Single layers: ionisation energy, band gap and electron affinity

GPAW calculations with PBE provided the ionisation energy, band gap and electron affinity of the 8 single layers in the table. Before these calculations, the structures had been relaxed with rev-vdW-DF2.

| crystal | ionisation energy (eV) | band gap (eV) | electron affinity (eV) |
|---|---|---|---|
| ZnPtO2 | 5.690 | 0.6 | 5.055 |
| MoSe2 | 5.301 | 1.5 | 3.807 |
| BP | 5.024 | 0.9 | 4.084 |
| BN | 5.754 | 4.6 | 1.165 |
| WS2 | 5.691 | 1.9 | 3.749 |
| MnGeP2Se6 | 5.011 | 0.7 | 4.332 |
| GaTe | 5.327 | 1.5 | 3.815 |
| MnSnCl6 | 6.089 | 1.2 | 4.929 |

The largest and smallest values of the electron affinity are those of ZnPtO2 (5.055 eV) and BN (1.165 eV). The table shows a tendency for the band gap and the electron affinity to vary in opposite directions. MnSnCl6 and BP are one exception. MnSnCl6 has the larger band gap of the two, 1.2 eV compared with 0.9 eV, while its electron affinity, 4.929 eV, is larger than that of BP, 4.084 eV.